Formation energy and minimum direct gap of crystals of space group P3m1: calculated values

In the table that follows, 15 crystals of space group P3m1 are listed together with their formation energy and minimum direct gap. These values were not measured but calculated, with PBEsol in the unnamed code.

| crystal | formation energy (eV/atom) | minimum direct gap (eV) |
|---|---|---|
| LaY3O6 | −3.55 | 4.245 |
| Si3CO8 | −2.24 | 5.104 |
| Si2SnCO8 | −1.88 | 2.672 |
| MgZnCdO3 | −1.66 | 0.495 |
| Cd2H2BrClO2 | −1.11 | 1.588 |
| MgZn3SeS3 | −0.92 | 1.608 |
| Mg2Cd4SeS5 | −0.88 | 0.935 |
| YAlBN3 | −0.76 | 2.113 |
| Al2Ga3InN6 | −0.73 | 1.101 |
| Zn2Hg2SeS3 | −0.45 | 0.190 |
| Al2InAs2P | −0.37 | 1.376 |
| AlGa2InAs4 | −0.29 | 0.214 |
| Al6Sb3As2P | −0.25 | 0.459 |
| AlGaBP3 | −0.24 | 1.067 |
| Al2GaSb2As | −0.19 | 0.177 |

- Crystals with a higher formation energy tended to have a smaller minimum direct gap.
- This did not hold for YAlBN3 and MgZnCdO3. The formation energy of YAlBN3 was higher (−0.76 eV/atom against −1.66 eV/atom), while its minimum direct gap was larger (2.113 eV against 0.495 eV).
- A further exception was AlGaBP3. Its formation energy (−0.24 eV/atom) was higher than that of Zn2Hg2SeS3 (−0.45 eV/atom), yet its minimum direct gap (1.067 eV) was larger than the 0.190 eV found for Zn2Hg2SeS3.
- The values of the formation energy spanned the range between LaY3O6, with −3.55 eV/atom, and Al2GaSb2As, with −0.19 eV/atom.
- For the 5 crystals that contain oxygen, the mean formation energy was −2.09 eV/atom. For the rest of the table it was −0.51 eV/atom.